# Values of band gap and effective hole mass across crystals that contain germanium

Below are calculated band gap and effective hole mass for 11 crystals that contain germanium. The method throughout is MS2, and the code is VASP 6.6.1. Keep in mind that the geometries were taken from an r2SCAN relaxation done beforehand. No calculation is needed for the mean atomic mass: it follows from the chemical formula.

| crystal | structure | mean atomic mass (u) | band gap (eV) | hole mass (mₑ) |
|---|---|---|---|---|
| Si5GeN8 | Pm | 23.22 | 4.523 | 1.09 |
| Si3Ge3N8 | P31c | 29.59 | 3.924 | 1.39 |
| ZrSi4Ge2SnO16 | Cm | 30.15 | 3.033 | 1.52 |
| Zr2SiGeO8 | I-4 | 34.26 | 4.454 | 1.53 |
| RuGe3O8 | Immm | 37.25 | 0.616 | 2.06 |
| ZrHfGe2O8 | Pm | 45.25 | 4.153 | 2.29 |
| Cu4SiGeS6 | P1 | 45.60 | 0.747 | 0.49 |
| Ge3Sn3N8 | R-3m | 49.01 | 0.719 | 0.68 |
| Zn2SiGeAs4 | Pc | 66.40 | 0.924 | 0.19 |
| Sr2Ge | Pnma | 82.62 | 0.554 | 0.30 |
| Ge3SnTe4 | Cm | 105.88 | 0.424 | 0.19 |

For the 4 entries that contain oxygen, the mean effective hole mass comes to 1.85 mₑ. For all other entries it is 0.62 mₑ. Where the effective hole mass is larger, the mean atomic mass is usually lower. Take ZrHfGe2O8 (effective hole mass 2.29 mₑ, mean atomic mass 45.25 u) and Si5GeN8 (effective hole mass 1.09 mₑ, mean atomic mass 23.22 u). The first has the larger effective hole mass, but its mean atomic mass is higher, which goes against the trend.